Calculated density of states near the Fermi level, net spin moment per atom and degree of spin polarisation near the Fermi level of crystals that contain copper

This table holds calculated density of states near the Fermi level, net spin moment per atom and degree of spin polarisation near the Fermi level for 7 crystals that contain copper. The method was vdW-DF2, run in SIESTA. All structures had first been relaxed with PBEsol. Mean atomic mass depends only on the formula. It is not a result of the calculations.

| crystal | mean atomic mass (u) | DOS within 0.2 eV of the Fermi level (states/eV per atom) | net moment per atom (μB) | degree of spin polarisation (%) |
|---|---|---|---|---|
| Co3Cu3Sb2 (Amm2) | 76 | 0.885 | 0.335 | 39 |
| Co3Cu3Sn2 (Amm2) | 76 | 0.901 | 0.253 | 41 |
| Al2Co3Cu3 (Amm2) | 53 | 0.877 | 0.310 | 50 |
| Fe3NiCuPt (Pm) | 81 | 0.813 | 1.469 | 57 |
| Co5Cu (P-62m) | 60 | 0.711 | 1.330 | 61 |
| Co3Cu3Bi2 (Amm2) | 98 | 1.026 | 0.536 | 63 |
| FeCo2Ni4Cu (Pmm2) | 59 | 0.847 | 1.005 | 65 |

Crystals with a higher density of states near the Fermi level mostly have a smaller net spin moment per atom. Co3Cu3Bi2 is an exception. Its density of states near the Fermi level is higher than that of Al2Co3Cu3, 1.026 states/eV per atom against 0.877 states/eV per atom. Yet its net spin moment per atom is larger, 0.536 μB against 0.310 μB. The density of states near the Fermi level is highest for Co3Cu3Bi2 and lowest for Co5Cu. The values are 1.026 states/eV per atom and 0.711 states/eV per atom.